The table lists the defect formation energy and maximum shift of a host atom of 8 point defects in crystals that contain lanthanum, which we calculate with MACE-MPA-0 in MACE.

| crystal | crystal structure | defect | defect formation energy (eV) | max. shift of a host atom (Å) |
|---|---|---|---|---|
| LaB6 | Pm-3m | La interstitial, cell of 29 atoms | 12.973 | 0.55 |
| La5Pb3Cl | P6_3/mcm | Cl vacancy, cell of 35 atoms | 3.972 | 0.05 |
| La2SiGe | Amm2 | La vacancy (7-fold site), cell of 31 atoms | 2.624 | 0.11 |
| La5AgTe8 | I-4 | Te vacancy (site 1 of 2), cell of 27 atoms | 1.804 | 2.07 |
| LaYH2O4 | Pm | H interstitial, cell of 33 atoms | 1.746 | 0.38 |
| LaC2 | I4/mmm | C vacancy, cell of 23 atoms | 1.190 | 0.47 |
| LaMg4Si3 | P4/mmm | Si vacancy (8-fold site), cell of 31 atoms | 1.058 | 0.08 |
| LaAgO2 | P6_3/mmc | Ag vacancy, cell of 31 atoms | 0.780 | 0.17 |

The defect formation energy ranges from 0.780 eV for the Ag vacancy in LaAgO2 to 12.973 eV for the La interstitial in LaB6. The maximum shift of a host atom does not follow the defect formation energy in any clear way in this set. All defects here are neutral. Their energies assume that atoms are exchanged with the pure elements.